# A table of surface energy and mean nearest-neighbour distance for films with (11-20) faces that contain nitrogen

I calculated the surface energy and mean nearest-neighbour distance of 16 films with (11-20) faces that contain nitrogen with PBEsol. The program used was VASP. The results are collected in the table.

| crystal | crystal structure | film | surface energy (J/m²) | mean nearest-neighbour distance (Å) |
|---|---|---|---|---|
| AlB3N4(11-20) | P3m1 | 4.0 Å | 1.7 | 1.52 |
| ZnSiN2(11-20) | P3m1 | 4.6 Å | 1.5 | 1.75 |
| GaBSbN(11-20) | R3m | 7.0 Å | 0.5 | 1.78 |
| Ga3AlN4(11-20) | P3m1 | 4.7 Å | 2.1 | 1.86 |
| GaInN2(11-20) | P3m1 | 5.0 Å | 1.5 | 1.94 |
| HfMoN2(11-20) | P-6m2 | 6.0 Å | 1.9 | 2.06 |
| ScAlInN3(11-20) | P3m1 | 7.8 Å | 2.3 | 2.07 |
| TaNbN(11-20) | P3m1 | 7.8 Å | 3.0 | 2.08 |
| Al2PN(11-20) | R-3m | 7.8 Å | 0.9 | 2.09 |
| ScCu2IN2(11-20) | P-6m2 | 9.7 Å | 0.5 | 2.09 |
| HfTiCN(11-20) | R3m | 7.8 Å | 3.4 | 2.09 |
| W2MoN3(11-20) | P-6m2 | 7.1 Å | 2.2 | 2.10 |
| ZrNbCN(11-20) | R3m | 4.8 Å | 3.1 | 2.15 |
| Ga3As2N(11-20) | P3m1 | 5.6 Å | 0.5 | 2.18 |
| Y2ScInN4(11-20) | R-3m | 8.4 Å | 2.3 | 2.22 |
| AlIn2P2N(11-20) | P3m1 | 7.7 Å | 0.7 | 2.23 |

In this table, the surface energy and the mean nearest-neighbour distance are not clearly related.